The table below lists the elastic constant C11 and Debye temperature of 12 crystals of space group P-3m1. All values were calculated with PET-OMAD-S in UPET.

| crystal | C11 (GPa) | elastic Debye temperature (K) |
|---|---|---|
| WMoC2 | 607.1 | 683 |
| Sr2CaO3 | 172.7 | 475 |
| Hf2MoN3 | 382.6 | 405 |
| SrAl2Si2 | 116.0 | 405 |
| Ta2Nb4C3 | 370.5 | 381 |
| BaMg2P2 | 98.7 | 377 |
| Ta2Nb2BC | 359.4 | 370 |
| Ir3Si2 | 393.7 | 350 |
| Bi2SO2 | 145.5 | 273 |
| BaCd2As2 | 88.9 | 224 |
| CdPb2Se3 | 79.6 | 180 |
| ZnPtGe2 | 89.2 | 151 |

As a rule, crystals with a higher elastic constant C11 are seen to have a higher Debye temperature as well, although there are exceptions. Not all crystals follow the trend, as Ir3Si2 and SrAl2Si2 show. The elastic constant C11 is higher for Ir3Si2 (393.7 GPa versus 116.0 GPa), but the Debye temperature of Ir3Si2, 350 K, is lower than that of SrAl2Si2, 405 K. For the 3 crystals that contain carbon, the elastic constant C11 averages 445.7 GPa. The remaining crystals average 174.1 GPa.